## Log entry: density and mean nearest-neighbour distance of crystals that contain indium

The numbers in this table are calculated, not measured: density and mean nearest-neighbour distance for 14 crystals that contain indium, from PBEsol runs in GPAW. The mean atomic mass is not a calculated result. It follows directly from the formula.

```
crystal      structure  density (g/cm³)  mean atomic mass (u)  mean nearest-neighbour distance (Å)
GaInHgTe4          I-4             6.54                127.93                                2.689
AlIn5Sb6          P3m1             5.52                110.97                                2.773
AlIn5Sb4As2         Cm             5.48                103.16                                2.660
TaNbIn2Se4       P-6m2             7.44                102.42                                2.658
GaIn2SbAs2        Imm2             5.59                 95.16                                2.599
InCu              R-3m             8.52                 89.18                                2.737
InBiS3          P2_1/m             5.63                 84.00                                2.636
TiVIn3Cu3         P4mm             8.25                 79.24                                2.631
Ga3InAs4            Cc             5.35                 77.96                                2.478
InCuSeS             Cc             5.37                 72.35                                2.362
AlInAsP             Pm             4.28                 61.92                                2.454
GaInS3            C2/m             4.32                 56.14                                2.351
In2O3             R-3m             3.28                 55.53                                1.944
NaInO           P4/mmm             5.14                 51.27                                2.266
```

Density and mean nearest-neighbour distance tend to go up together here: where the density is higher, the mean nearest-neighbour distance is mostly larger as well. TiVIn3Cu3 and AlIn5Sb6 don't fit this. The density of TiVIn3Cu3 is higher (8.25 g/cm³ vs. 5.52 g/cm³), but its mean nearest-neighbour distance of 2.631 Å is smaller than the 2.773 Å of AlIn5Sb6. Calculations of this kind don't show whether all of these crystals can be made, and some exist only on paper.